Below are the calculated density of states near the Fermi level and defect formation energy of 10 point defects in crystals that contain platinum. All values were obtained with PBEsol in GPAW.

| crystal | crystal structure | defect | DOS within 0.4 eV of the Fermi level (states/eV per atom) | defect formation energy (eV) |
|---|---|---|---|---|
| Al4CuPt | P4/mmm | Pt interstitial, cell of 25 atoms | 0.33 | -2.1 |
| PdPt3Si2 | Amm2 | Pd-on-Pt antisite (site 1 of 4), cell of 36 atoms | 0.19 | -0.1 |
| Pd3Pt | Cu3Au type | Pd-on-Pt antisite, cell of 32 atoms | 1.56 | 0.0 |
| PtTeSe | P3m1 | Se-on-Te antisite, cell of 27 atoms | 0.33 | 0.1 |
| LiMgPtSn | F-43m | Mg-on-Sn antisite, cell of 32 atoms | 0.26 | 0.3 |
| Al3Pt2 | P-3m1 | Al-on-Pt antisite, cell of 30 atoms | 0.19 | 0.3 |
| Al2Pt | antifluorite | Pt interstitial, cell of 49 atoms | 0.35 | 1.0 |
| Al8Cu2PtRu | C222 | Al vacancy (next to 11 Al, 2 Cu and 2 Pt), cell of 35 atoms | 0.42 | 1.3 |
| PtIr7 | Cmmm | Pt vacancy, cell of 31 atoms | 1.01 | 1.9 |
| PtSi | Pnma | B interstitial, cell of 33 atoms | 0.27 | 4.0 |

No consistent relation between the density of states near the Fermi level and the defect formation energy is apparent here.

Defect energies are for neutral defects, with atoms exchanged with the pure elements.